### Calculated net spin moment per atom and volume per atom of crystals of three elements

The net spin moment per atom and volume per atom of 21 crystals of three elements were calculated with PW91 by means of SIESTA 5.4.2. The values are reported in the table below. The column of mean atomic masses is derived from the formulae and does not depend on the calculations.

| crystal | structure | net moment per atom (μB) | mean atomic mass (u) | volume per atom (Å³) |
|---|---|---|---|---|
| Li2CuO2 | Immm | 0.20 | 21.9 | 10.217 |
| V3WO8 | Pmmm | 0.35 | 38.7 | 10.430 |
| TaVO4 | Cmmm | 0.33 | 49.3 | 11.227 |
| NbRuO4 | Cmmm | 0.16 | 43.0 | 11.475 |
| InCoO3 | P6_3/mmc | 0.34 | 44.4 | 11.547 |
| CdCo3O4 | P3m1 | 1.12 | 44.2 | 12.663 |
| VPF | Cmmm | 0.41 | 33.6 | 14.965 |
| Zn12WMo | R-3m | 0.03 | 76.0 | 16.116 |
| CrCuS2 | R3m | 0.75 | 44.9 | 16.675 |
| CrAuS2 | R3m | 0.75 | 78.3 | 18.366 |
| CrAgS2 | R3m | 0.75 | 56.0 | 18.627 |
| V3AlO6 | R3 | 0.20 | 27.6 | 19.601 |
| Cs2CuF6 | Fm-3m | 0.11 | 49.3 | 20.132 |
| K2NiO2 | I4/mmm | 0.40 | 33.8 | 20.189 |
| MnNiCl4 | Cmmm | 0.50 | 42.6 | 20.232 |
| V3GaO6 | R3 | 0.20 | 31.9 | 20.465 |
| NaCrSe2 | R-3m | 0.75 | 58.2 | 21.337 |
| Cr2TeSe | P-3m1 | 2.00 | 77.6 | 21.735 |
| V3InO6 | R3 | 0.20 | 36.4 | 22.533 |
| Ba2CuS3 | P-6 | 0.15 | 72.4 | 35.259 |
| Ba2CuSe3 | P-6 | 0.09 | 95.9 | 40.156 |

For these crystals, knowledge of the net spin moment per atom gives no clear indication of the volume per atom. The mean net spin moment per atom is 1.00 μB among the 5 crystals that contain chromium and 0.30 μB among the remaining ones.